## Comparing formation energy and volume per atom across crystals of space group P-6m2

Here we have calculated the formation energy and volume per atom for 13 crystals of space group P-6m2, using PBE as the method and Quantum ESPRESSO as the program, and collected the results in a table. We should keep in mind that the mean atomic mass is fixed by the formula and is therefore not a calculated result. We should add that calculations alone do not show whether all of these crystals can be made. Several of them are so far purely theoretical.

```json
[
  {"crystal": "Sr2AgAuBi2", "formation energy (eV/atom)": -0.672, "volume per atom (Å³)": 30.8, "mean atomic mass (u)": 149.7},
  {"crystal": "Sr2Ag2PbAs", "formation energy (eV/atom)": -0.540, "volume per atom (Å³)": 28.7, "mean atomic mass (u)": 112.2},
  {"crystal": "LaNiAg", "formation energy (eV/atom)": -0.212, "volume per atom (Å³)": 22.6, "mean atomic mass (u)": 101.8},
  {"crystal": "AlAu2PbO4", "formation energy (eV/atom)": -1.012, "volume per atom (Å³)": 14.2, "mean atomic mass (u)": 86.5},
  {"crystal": "Al3Cu3Ir2", "formation energy (eV/atom)": -0.330, "volume per atom (Å³)": 14.8, "mean atomic mass (u)": 82.0},
  {"crystal": "AlGaIn2Se6", "formation energy (eV/atom)": -0.462, "volume per atom (Å³)": 25.4, "mean atomic mass (u)": 80.0},
  {"crystal": "HfRuN2", "formation energy (eV/atom)": -0.166, "volume per atom (Å³)": 11.0, "mean atomic mass (u)": 76.9},
  {"crystal": "ZrHfN2", "formation energy (eV/atom)": -1.710, "volume per atom (Å³)": 11.9, "mean atomic mass (u)": 74.4},
  {"crystal": "V3Cu3Sn2", "formation energy (eV/atom)": 0.070, "volume per atom (Å³)": 15.3, "mean atomic mass (u)": 72.6},
  {"crystal": "Co2NiPd", "formation energy (eV/atom)": 0.089, "volume per atom (Å³)": 12.2, "mean atomic mass (u)": 70.7},
  {"crystal": "TiWPC", "formation energy (eV/atom)": -0.655, "volume per atom (Å³)": 12.5, "mean atomic mass (u)": 68.7},
  {"crystal": "AlCo3", "formation energy (eV/atom)": -0.078, "volume per atom (Å³)": 11.6, "mean atomic mass (u)": 50.9},
  {"crystal": "LiNi6P4", "formation energy (eV/atom)": -0.545, "volume per atom (Å³)": 11.9, "mean atomic mass (u)": 43.9}
]
```

As a rule of thumb for this table, a larger volume per atom mostly comes with a higher mean atomic mass, even if not every pair of crystals follows it. The comparison of TiWPC with HfRuN2 goes against the trend. Although TiWPC has the larger volume per atom of the two, 12.5 Å³ rather than 11.0 Å³, its mean atomic mass is lower: 68.7 u against 76.9 u. We see the same kind of exception when we compare AlGaIn2Se6 with AlAu2PbO4. The volume per atom of AlGaIn2Se6 is larger, 25.4 Å³ rather than 14.2 Å³, but its mean atomic mass is lower, with 80.0 u for AlGaIn2Se6 and 86.5 u for AlAu2PbO4. If we separate the crystals that contain silver from the others, we find a mean volume per atom of 27.4 Å³ for these 3 and 14.1 Å³ for the remaining ones.